### Calculated mean nearest-neighbour distance and band gap of crystals of space group Fddd

Runs with PBEsol in VASP give the mean nearest-neighbour distance and band gap of 11 crystals of space group Fddd shown below. The formula alone fixes the mean atomic mass, so no calculation enters that column.

| crystal | mean nearest-neighbour distance (Å) | band gap (eV) | mean atomic mass (u) |
|---|---|---|---|
| LiH2N | 1.287 | 3.3 | 5.7 |
| BiOF | 2.305 | 2.9 | 81.3 |
| Cs2TaAgS4 | 2.626 | 2.5 | 85.4 |
| Rb2LiVS4 | 2.483 | 1.5 | 44.6 |
| K2VAgS4 | 2.471 | 1.3 | 45.7 |
| Rb2Pd3S4 | 2.594 | 1.2 | 68.7 |
| Cs2Pd3Se4 | 2.738 | 1.0 | 100.1 |
| Rb2Pd3Se4 | 2.709 | 0.9 | 89.6 |
| K2Pd3Se4 | 2.672 | 0.7 | 79.3 |
| Na2Pd3Se4 | 2.593 | 0.4 | 75.7 |
| VSn2 | 2.755 | 0.0 | 96.1 |

At the top in mean nearest-neighbour distance stands VSn2 with 2.755 Å, at the bottom LiH2N with 1.287 Å. A higher mean atomic mass mostly goes with a larger mean nearest-neighbour distance.

Exceptions exist, among them BiOF and Rb2Pd3S4. The mean atomic mass of BiOF is higher (81.3 u versus 68.7 u), while its mean nearest-neighbour distance is smaller (2.305 Å versus 2.594 Å). Replacing one element by the next one down its group raises the mean nearest-neighbour distance each time: Na2Pd3Se4 2.593 Å, K2Pd3Se4 2.672 Å, Rb2Pd3Se4 2.709 Å, Cs2Pd3Se4 2.738 Å.

Measured band gaps are usually larger than those calculated with PBEsol.